Calculated volume per atom and density of crystals that contain hafnium

We report here the volume per atom and density of 12 crystals that contain hafnium. Each value comes from a PBEsol calculation run in GPAW.

| crystal | structure | volume per atom (Å³) | density (g/cm³) |
|---|---|---|---|
| SrHfS3 | P4mm | 24.24 | 4.96 |
| Hf3SiSe8 | C2/m | 23.28 | 7.10 |
| La2HfCuS6 | Fm-3m | 20.99 | 5.63 |
| Hf3TiSi4 | Cmmm | 18.06 | 8.00 |
| Hf2VRh | Cmmm | 17.05 | 12.44 |
| ZrHfSi2Ge2 | F222 | 16.71 | 7.80 |
| Hf3C2 | P4/mbm | 13.28 | 13.99 |
| HfRuSn2O6 | Fm-3m | 12.81 | 7.95 |
| HfRuB | P-62m | 12.76 | 12.60 |
| Hf6TaNbC8 | C2/m | 11.93 | 12.53 |
| ZrHf2NbO8 | Pmm2 | 10.78 | 8.59 |
| HfTiN2 | Pmmn | 10.44 | 10.12 |

Of all entries, SrHfS3 shows the lowest density, 4.96 g/cm³, and Hf3C2 the highest, 13.99 g/cm³. There is a general tendency for the volume per atom to be smaller in crystals whose density is higher.

An exception is found in Hf3C2 and ZrHf2NbO8. The density is 13.99 g/cm³ for Hf3C2 and 8.59 g/cm³ for ZrHf2NbO8, so Hf3C2 has the higher density, while its volume per atom, 13.28 Å³, is larger than that of ZrHf2NbO8, 10.78 Å³. The larger volume per atom of Hf3C2 would by itself make it less dense than ZrHf2NbO8. However, its mean atomic mass of 112 u, compared with 56 u for ZrHf2NbO8, is high enough that Hf3C2 ends up denser. Density is the ratio of these two quantities, so this accounts for the difference completely.